Computed effective electron mass, density and volume per atom of crystals of two elements

Here are effective electron mass, density and volume per atom for 17 crystals of two elements. The calculations used PBEsol+D3(BJ) and were carried out in SIESTA.

| crystal | electron mass (mₑ) | density (g/cm³) | volume per atom (Å³) |
|---|---|---|---|
| InP (zinc blende) | 0.056 | 4.809 | 25.171 |
| Cu2S (Pn-3m) | 0.196 | 4.714 | 18.687 |
| AgCl (rock salt) | 0.252 | 6.048 | 19.673 |
| Cu2Se (Pn-3m) | 0.276 | 5.086 | 22.424 |
| Na2S (rutile) | 0.299 | 1.660 | 26.017 |
| MgS (rock salt) | 0.320 | 2.751 | 17.013 |
| MgO (rock salt) | 0.343 | 3.609 | 9.272 |
| SnS2 (Fd-3m) | 0.359 | 4.513 | 22.425 |
| CaS (rock salt) | 0.366 | 2.761 | 21.695 |
| SnO2 (P6_222) | 0.402 | 3.773 | 22.107 |
| Li2S (rutile) | 0.467 | 1.476 | 17.223 |
| SiC (P6_3mc) | 0.487 | 3.229 | 10.308 |
| SbO2 (C2/c) | 0.779 | 6.803 | 12.511 |
| SiO2 (P6_222) | 0.838 | 2.440 | 13.628 |
| P3N5 (Imm2) | 0.845 | 3.731 | 9.066 |
| PF5 (P6_3/mmc) | 0.882 | 2.898 | 12.027 |
| Cu2O (Pn-3m) | 0.909 | 6.438 | 12.303 |

The volumes per atom mostly run against the effective electron masses. A crystal with a larger effective electron mass usually has a smaller volume per atom. SnS2 and Cu2S run against this tendency. The effective electron mass of SnS2 is larger, at 0.359 mₑ against 0.196 mₑ. Yet its volume per atom is larger, at 22.425 Å³ against 18.687 Å³. The 5 crystals that contain oxygen have a mean effective electron mass of 0.654 mₑ. The others have a mean of 0.400 mₑ. In Cu2O 0.909 mₑ, Cu2S 0.196 mₑ, Cu2Se 0.276 mₑ, one element goes down its group of the periodic table. The effective electron mass rises and falls along the series. The effective electron mass ranges from 0.056 mₑ for InP to 0.909 mₑ for Cu2O.